For each of 9 point defects in crystals that contain oxygen, the table gives gap between filled and empty levels and defect formation energy. These are PBEsol results obtained with Quantum ESPRESSO 7.5.

| crystal | crystal structure | defect | gap between filled and empty levels (eV) | defect formation energy (eV) |
|---|---|---|---|---|
| GaInCu2O4 | P-3m1 | H interstitial, cell of 33 atoms | 0.00 | 0.6 |
| Al2O3 | C2/m | O interstitial, cell of 31 atoms | 3.49 | 2.1 |
| LiCoO2 | R-3m | Li vacancy, cell of 27 atoms | 0.00 | 2.8 |
| LiNbO3 | R-3 | Nb interstitial, cell of 41 atoms | 0.09 | 1.9 |
| NaLiTaNbO6 | R3 | Li-on-Na antisite, cell of 40 atoms | 3.22 | −0.3 |
| Li2TaSbO6 | R3 | Li interstitial, cell of 41 atoms | 0.00 | −0.7 |
| Mg2ZnO3 | Cc | O vacancy (site 2 of 3), cell of 35 atoms | 1.86 | 5.4 |
| Y2O3 | P-3m1 | Y interstitial, cell of 31 atoms | 0.00 | 5.4 |
| AlGaIn2O4 | P-3m1 | O vacancy (3-fold site), cell of 31 atoms | 0.00 | 5.1 |

For these crystals, defect formation energy and gap between filled and empty levels are not related in any evident way. Crystals that contain lithium (4 of them) average 0.9 eV in defect formation energy. The remaining crystals average 3.7 eV.

Neutral defects only. The reference for exchanged atoms is the pure elements.